## Heat capacity at 300 K, cohesive energy and minimum direct gap across crystals that contain aluminium

For 8 crystals that contain aluminium the table gives heat capacity at 300 K, cohesive energy and minimum direct gap, each value calculated at the r2SCAN level with VASP 6.6.1.

| crystal | isobaric heat capacity at 300 K (J/(K·mol of atoms)) | cohesive energy (eV/atom) | minimum direct gap (eV) |
|---|---|---|---|
| AlAs (wurtzite) | 22.00 | 3.86 | 2.3 |
| AlAs (zinc blende) | 21.99 | 3.87 | 2.6 |
| AlBiO3 (R3c) | 19.06 | 5.13 | 3.5 |
| Al6AsN5 (P31m) | 16.71 | 5.32 | 3.5 |
| AlN (rock salt) | 15.82 | 5.65 | 6.6 |
| Al2O3 (Cmc2_1) | 15.82 | 6.35 | 5.0 |
| Al2O3 (R-3c) | 15.70 | 6.44 | 7.2 |
| AlN (R3m) | 14.84 | 5.81 | 4.9 |

AlAs (wurtzite) comes out with the highest heat capacity at 300 K in the table, 22.00 J/(K·mol of atoms), while AlN (R3m) has the lowest, 14.84 J/(K·mol of atoms). If you sort by heat capacity at 300 K, the cohesive energies tend to drop as you go, so a higher heat capacity at 300 K mostly goes with a lower cohesive energy. The tendency does not hold for every pair. Al2O3 (Cmc2_1) has the higher heat capacity at 300 K (15.82 J/(K·mol of atoms) against 14.84 J/(K·mol of atoms) for AlN (R3m)), yet its cohesive energy of 6.35 eV/atom is higher than that of AlN (R3m), at 5.81 eV/atom. If you split the table, the 3 crystals that contain arsenic come to a mean heat capacity at 300 K of 20.23 J/(K·mol of atoms), and the rest to 16.25 J/(K·mol of atoms).